### Point defects in crystals that contain scandium compared by maximum gap near the Fermi level and maximum atomic spin moment

Each row is one of 11 point defects in crystals that contain scandium, with its calculated maximum gap near the Fermi level and maximum atomic spin moment. The method was HSE06, and the program was VASP 6.6.1. The structures were relaxed beforehand with r2SCAN.

| crystal | crystal structure | defect | max. gap near the Fermi level (eV) | max. spin moment of an atom (μB) |
|---|---|---|---|---|
| YScO3 | R32 | F-doped, cell of 30 atoms | 5.7 | 0.174 |
| Y3ScO6 | R3 | Ba-doped, cell of 30 atoms | 5.1 | 0.245 |
| ScAl2InO6 | R3 | Al vacancy (site 2 of 2), cell of 39 atoms | 3.1 | 0.567 |
| ScAl2InS6 | R3 | 12.5% Hg | 2.3 | 0.092 |
| SrSc2O4 | Cmcm | Sc vacancy, cell of 41 atoms | 2.2 | 0.724 |
| MgSc2Se4 | spinel | Mg interstitial, cell of 29 atoms | 2.0 | 0.000 |
| Sc2GaInO6 | R3 | Pb-doped, cell of 40 atoms | 2.0 | 0.278 |
| ScAl2Ga3N6 | Cm | Ga vacancy (site 3 of 3), cell of 35 atoms | 1.5 | 0.576 |
| Sc5InN6 | P-3m1 | Sc vacancy (site 3 of 3), cell of 47 atoms | 1.4 | 0.147 |
| Sc3Ga2InN6 | Cm | Sc vacancy (site 2 of 3), cell of 23 atoms | 1.3 | 0.491 |
| ScPtSb | half-Heusler | Sc-on-Sb antisite, cell of 24 atoms | 0.7 | 0.275 |

At the top for maximum gap near the Fermi level stands F-doped YScO3, with 5.7 eV. At the bottom stands the Sc-on-Sb antisite in ScPtSb, with 0.7 eV. Maximum atomic spin moment and maximum gap near the Fermi level show no clear relation in this table. Split the table. The 5 crystals that contain oxygen average 3.6 eV in maximum gap near the Fermi level, the remaining ones 1.5 eV.